We report here the band gap, ionisation energy and electron affinity of 7 films with (0001) faces. Each value comes from a PBE+D3(BJ) calculation run in GPAW. The crystal structures used here had been relaxed beforehand with PBE.

| crystal | crystal structure | film | band gap (eV) | ionisation energy (eV) | electron affinity (eV) |
|---|---|---|---|---|---|
| Sn(0001) | P6_3/mmc | 3.8 Å, H-capped | 0.521 | 4.9 | 4.35 |
| Te(0001) | P3_121 | 6.0 Å | 0.437 | 5.7 | 5.23 |
| Si2SeO3(0001) | – | 7 Å, Se at the surface | 2.484 | 6.1 | 3.61 |
| GaInO3(0001) | R-3 | 19.1 Å | 1.533 | 6.2 | 4.67 |
| Si2SO3(0001) | – | 7 Å, S at the surface | 2.935 | 6.8 | 3.88 |
| Ga2O3(0001) | R-3c | 6.8 Å | 2.890 | 7.1 | 4.21 |
| SiO2(0001) | P3_221 | 9.2 Å | 3.774 | 8.1 | 4.33 |

Of all entries, Te(0001) shows the smallest band gap, 0.437 eV, and SiO2(0001) the largest, 3.774 eV. There is a general tendency for the band gap to be larger in crystals whose ionisation energy is higher.

Not every pair follows the rule. For Te(0001) the ionisation energy is 5.7 eV and for Sn(0001) it is 4.9 eV, yet the band gap of Te(0001) (0.437 eV) is smaller than that of Sn(0001) (0.521 eV). Crystals that contain silicon, of which there are 3, show a mean band gap of 3.064 eV, while the other crystals average 1.345 eV.